Calculations with r2SCAN+D3(BJ) in the unnamed plane-wave code gave the outward shift of the neighbours and maximum shift of a host atom of 8 zinc vacancies, which are collected in the table below.

```
crystal     crystal structure                                                                defect  mean outward shift of neighbours (Å)  max. shift of a host atom (Å)
ScZnInO4                  R3m                                          Zn vacancy, cell of 48 atoms                                   0.3                           0.39
MgZnO2                   P3m1  Zn vacancy, +2% biaxial strain in the (0001) plane, cell of 35 atoms                                   0.2                           0.45
Zn2CdO3                  P3m1                            Zn vacancy (site 3 of 4), cell of 47 atoms                                   0.2                           0.16
Th3LaZn2                 Fmm2                                          Zn vacancy, cell of 23 atoms                                   0.1                           0.11
MgZn4Te5                  R3m                            Zn vacancy (site 3 of 4), cell of 29 atoms                                  -0.1                           0.15
Zn4SeS3                  Amm2                   Zn vacancy (next to 2 S and 2 Se), cell of 47 atoms                                  -0.2                           0.24
Zn2SiGeAs4                I-4                            Zn vacancy (site 1 of 2), cell of 39 atoms                                  -0.2                           0.25
ZnCdSn2As4                I-4                                          Zn vacancy, cell of 39 atoms                                  -0.3                           0.26
```

The maximum shift of a host atom and the outward shift of the neighbours did not appear to be related in any clear way for these crystals. No crystal in the table exceeded the Zn vacancy in ScZnInO4 in outward shift of the neighbours (0.3 Å), and none fell below the Zn vacancy in ZnCdSn2As4 (-0.3 Å).